Results for carbon-doped crystals: maximum gap near the Fermi level and substitution energy

Below are the maximum gap near the Fermi level and substitution energy of 9 carbon-doped crystals. All values come from calculations with PBEsol in SIESTA.

```
crystal   crystal structure                                                                defect  max. gap near the Fermi level (eV)  substitution energy (eV)
Si3Ge4Sn               Pmm2                                             C-doped, cell of 32 atoms                               0.212                       1.5
BN                   Cmc2_1    C-doped, +1% biaxial strain in the (11-20) plane, cell of 32 atoms                               4.540                       5.2
Ga4As2PN                I-4                                             C-doped, cell of 32 atoms                               0.508                       2.4
Sc2InN3                Immm    C-doped, +2.4% biaxial strain in the (001) plane, cell of 30 atoms                               0.912                       4.0
Li4NF                I4_1/a                                             C-doped, cell of 48 atoms                               1.191                       4.6
HfGe2N4                  Cc                                             C-doped, cell of 28 atoms                               0.967                       2.8
Si2GeN4                  Pm                                             C-doped, cell of 28 atoms                               2.746                       3.6
GaAlN2                P-4m2                                             C-doped, cell of 32 atoms                               2.521                       4.8
GeTe                     Cm  C-doped, −1.5% biaxial strain in the (11-20) plane, cell of 32 atoms                               0.232                       4.3
```

The maximum gap near the Fermi level ranges from 0.212 eV for C-doped Si3Ge4Sn to 4.540 eV for C-doped BN. As a tendency, a larger maximum gap near the Fermi level goes with a higher substitution energy. A few crystals may depart from it. Not every pair follows the tendency. C-doped HfGe2N4 has the larger maximum gap near the Fermi level (0.967 eV, compared with 0.232 eV for C-doped GeTe), yet its substitution energy is lower (2.8 eV, compared with 4.3 eV). All defects are taken as neutral. Their energies refer to atoms exchanged with the pure elements.